**A comparison of crystals that contain cobalt by mean nearest-neighbour distance and density**

In the table I have put together the mean nearest-neighbour distance and density of 9 crystals that contain cobalt. I calculated every value myself in Quantum ESPRESSO at the LDA level.

| crystal | structure | mean nearest-neighbour distance (Å) | density (g/cm³) |
|---|---|---|---|
| TaCo3 | Cu3Au type | 2.509 | 13.29 |
| TaCo2Cu | P4/mmm | 2.498 | 12.99 |
| Al8Co3Ir5 | Amm2 | 2.491 | 11.40 |
| ZrCo6Si2Ge4 | P-6m2 | 2.377 | 8.37 |
| CoGe2 | Cmmm | 2.485 | 8.15 |
| ScHfCo4Si4 | Cmmm | 2.323 | 7.45 |
| LaCo2Si2 | I4/mmm | 2.412 | 6.82 |
| YCo2Si2 | I4/mmm | 2.372 | 6.31 |
| ScCo2Si2 | I4/mmm | 2.328 | 5.65 |

The density ranges from 5.65 g/cm³ for ScCo2Si2 to 13.29 g/cm³ for TaCo3. When I compared the density with the mean nearest-neighbour distance, a higher density was most of the time linked to a larger mean nearest-neighbour distance. For ScHfCo4Si4 and YCo2Si2, the relation is reversed. The density of ScHfCo4Si4 is higher (7.45 g/cm³ against 6.31 g/cm³), but its mean nearest-neighbour distance is smaller (2.323 Å against 2.372 Å).